Volume per atom and density of crystals that contain germanium

The volume per atom and density of 8 crystals that contain germanium are collected here. Each value is the result of a calculation with PET-OMAD-S in UPET.

```
crystal   structure  volume per atom (Å³)  density (g/cm³)
CoGe          P2_13                 11.89             9.19
TiGe2          Immm                 15.65             6.83
TaSiGe       Pmc2_1                 15.81             9.86
RuGe          P2_13                 14.05            10.27
Si5Ge2Sn         Cm                 22.17             3.79
K2GeAs2        Ibam                 30.27             3.30
GeSnTe2          Pm                 28.95             6.40
TiNiGe         Pnma                 13.49             7.35
```

Crystals with a larger volume per atom tend to have a lower density. Not every crystal fits. TaSiGe has the larger volume per atom (15.81 Å³, against 13.49 Å³ for TiNiGe) but the higher density (9.86 g/cm³, against 7.35 g/cm³). The higher density of TaSiGe comes from the mass of its atoms. They average 93.9 u, compared with 59.7 u for TiNiGe, and this outweighs the larger volume per atom of TaSiGe. The tendency also fails for RuGe and CoGe. With 14.05 Å³ against 11.89 Å³, RuGe has the larger volume per atom, but its density is higher: 10.27 g/cm³ compared with 9.19 g/cm³ for CoGe. RuGe has the larger volume per atom, yet it is the denser of the two. The reason is that its atoms are heavier on average: 86.8 u against 65.8 u for CoGe. TiGe2 and TaSiGe have nearly the same volume per atom, 15.65 Å³ and 15.81 Å³, but clearly different densities: 6.83 g/cm³ and 9.86 g/cm³. The density is highest for RuGe, at 10.27 g/cm³, and lowest for K2GeAs2, at 3.30 g/cm³.